Shown below are 7 crystals that contain beryllium with their effective hole mass and refractive index. All values were calculated with r2SCAN using the unnamed code.

```
crystal,structure,hole mass (mₑ),long-wavelength refractive index
BeAg2SnS4,I-4,0.6,2.581
BeCd4Se5,I-4,0.3,2.527
BeCu2SiSeS3,Cm,0.6,2.623
Zn3Be3Te4Se2,P1,0.3,2.638
Mg4BeSe5,I-4,0.5,2.125
Zn4BeSe5,I-4,0.3,2.496
Mg4BeCdTe6,Cm,0.5,2.369
```

In this table, the effective hole mass and the refractive index show no clear relation to each other. The refractive index ranges from 2.125 for Mg4BeSe5 to 2.638 for Zn3Be3Te4Se2.